Calculations with MS2 in GPAW gave the lattice parameter a and density of the 10 crystals of space group P6_3mc in this table.

```
crystal  a (Å)  density (g/cm³)
LuAuGe    4.38             12.7
HfC       3.77             11.0
SnC       3.56              6.8
GeC       3.24              5.9
SiSn      4.24              4.5
KSnSb     4.35              4.3
ZnS       3.81              4.1
KSnAs     4.10              4.1
KSnP      3.97              3.6
SiC       3.08              3.2
```

Of these, LuAuGe has the largest lattice parameter a (4.38 Å) and SiC the smallest lattice parameter a (3.08 Å). The lattice parameter a gives no clear guide to the density here. For the 4 crystals that contain carbon, the mean lattice parameter a is 3.41 Å. For the rest it is 4.14 Å. With almost equal lattice parameter a, 4.38 Å for LuAuGe and 4.35 Å for KSnSb, the two still differ clearly in density, 12.7 g/cm³ against 4.3 g/cm³. The lattice parameter a grows at every step along SiC 3.08 Å, GeC 3.24 Å, SnC 3.56 Å, where one element moves down its group.